## Calculated refractive index, minimum direct gap, Poisson's ratio and elastic constant C12 of crystals of space group Fm-3m

Here we list 10 crystals of space group Fm-3m together with their refractive index, minimum direct gap, Poisson's ratio and elastic constant C12. The values are results of PBE calculations that we run in VASP.

```
crystal     long-wavelength refractive index  minimum direct gap (eV)  Poisson's ratio  C12 (GPa)
SrTi2SnO6                              2.804                      1.6            0.264        109
Ba2YNbO6                               2.191                      3.0            0.257         70
Cs2GaAgF6                              1.607                      2.7            0.383         37
Ag2SiF6                                1.592                      2.7            0.405         29
K2NiF6                                 1.523                      1.7            0.285         13
Cs2SiF6                                1.402                      6.9            0.332         12
Cs2GeF6                                1.420                      6.0            0.326         11
Cs2NaLaCl6                             1.627                      4.7            0.283          9
Rb2HfCl6                               1.654                      4.2            0.282          7
Cs2HfCl6                               1.644                      4.3            0.283          6
```

Most crystals that have a higher refractive index show a lower Poisson's ratio. The tendency does not hold for Cs2GaAgF6 and K2NiF6. With 1.607 against 1.523, Cs2GaAgF6 has the higher refractive index, yet its Poisson's ratio (0.383) is higher than that of K2NiF6 (0.285).

We see the same break for Ag2SiF6 compared with Cs2SiF6. The refractive index of Ag2SiF6 is higher, at 1.592 against 1.402 for Cs2SiF6, while its Poisson's ratio is higher, at 0.405 against 0.332. Cs2GaAgF6 and Cs2NaLaCl6 have nearly the same refractive index (1.607 and 1.627), but clearly different Poisson's ratios (0.383 and 0.283). Ag2SiF6 shows the highest Poisson's ratio in the table, at 0.405, while Ba2YNbO6 has the lowest, at 0.257. For the 5 crystals that contain fluorine, the mean Poisson's ratio is 0.346. For all others it is 0.274.